**Results for crystals of three elements: density of states near the Fermi level, volume per atom and formation energy**

For 15 crystals of three elements I computed the density of states near the Fermi level, volume per atom and formation energy with PBEsol in VASP 6.6.1. The table gives the results.

| crystal | structure | DOS within 0.2 eV of the Fermi level (states/eV per atom) | volume per atom (Å³) | formation energy (eV/atom) |
|---|---|---|---|---|
| MgCrO3 | cubic perovskite | 0.71 | 9.91 | -1.911 |
| YAuGe | P6_3mc | 0.25 | 20.26 | -0.907 |
| Hf3WC4 | Pm-3m | 0.29 | 11.58 | -0.744 |
| NiRu3Si4 | R3 | 0.66 | 12.46 | -0.660 |
| HfTiTe4 | Cmmm | 0.34 | 29.14 | -0.610 |
| V2Ni2N | P4/mmm | 1.09 | 10.77 | -0.470 |
| Al2Ni5Cu | I4/mmm | 0.75 | 11.02 | -0.434 |
| Ca2Sn3Pb3 | P-4m2 | 0.37 | 27.30 | -0.410 |
| ScZrCo4 | F-43m | 1.05 | 12.90 | -0.378 |
| Cr2AlC | P6_3/mmc | 0.81 | 10.79 | -0.233 |
| NbWC2 | Pmm2 | 0.61 | 10.80 | -0.205 |
| In3AgAu2 | R3m | 0.33 | 22.32 | -0.175 |
| InCuAg2 | Pmn2_1 | 0.32 | 16.42 | -0.007 |
| In4Ag2Sn | I4mm | 0.44 | 22.77 | 0.009 |
| SiGe3Sn4 | Cm | 0.11 | 28.06 | 0.052 |

The density of states near the Fermi level ranges from 0.11 states/eV per atom for SiGe3Sn4 to 1.09 states/eV per atom for V2Ni2N. Crystals with a larger volume per atom mostly have a lower density of states near the Fermi level. In4Ag2Sn and Hf3WC4 go against this. In4Ag2Sn has the larger volume per atom of the two (22.77 Å³ against 11.58 Å³), but its density of states near the Fermi level of 0.44 states/eV per atom is higher than the 0.29 states/eV per atom of Hf3WC4. The volume per atom hardly separates V2Ni2N (10.77 Å³) from NbWC2 (10.80 Å³), but the density of states near the Fermi level does, at 1.09 states/eV per atom and 0.61 states/eV per atom.